For 14 crystals of space group P4/mmm that contain platinum, the mean nearest-neighbour distance and density given below were calculated with HSE06 using the unnamed code. The formula alone fixes the mean atomic mass, so this column is not a calculated result.

```
crystal      mean atomic mass (u)  mean nearest-neighbour distance (Å)  density (g/cm³)
Pt3Ir                       194.4                               2.7193             21.7
Pt3Rh                       172.0                               2.7098             19.4
Pt3Ru                       171.6                               2.6917             19.5
CuPt3                       162.2                               2.6802             18.8
AgPt                        151.5                               2.7787             15.5
PdPt                        150.8                               2.7540             16.8
Pt4SiGe                     146.8                               2.4732             15.3
Pt2B                        133.7                               2.3200             17.3
CuPt                        129.3                               2.6494             15.8
CoNiPt2                     126.9                               2.6490             15.4
Cd4CuPt                     118.0                               2.7478              9.1
TiAlPt2                     116.3                               2.6668             13.2
Al2PtRu                      87.5                               2.5992             10.8
Al6Cu3PtRu2                  62.5                               2.5777              7.7
```

- A higher density tends to go with a higher mean atomic mass in this table.
- Pt2B and AgPt go against this tendency: Pt2B has the higher density (17.3 g/cm³ against 15.5 g/cm³), yet its mean atomic mass, 133.7 u, is lower than that of AgPt, 151.5 u.
- Density is the ratio of mean atomic mass to volume per atom. The atoms of AgPt are heavier than those of Pt2B, but the volume per atom is larger by more: 16.2 Å³ against 12.8 Å³. Hence AgPt is the less dense crystal.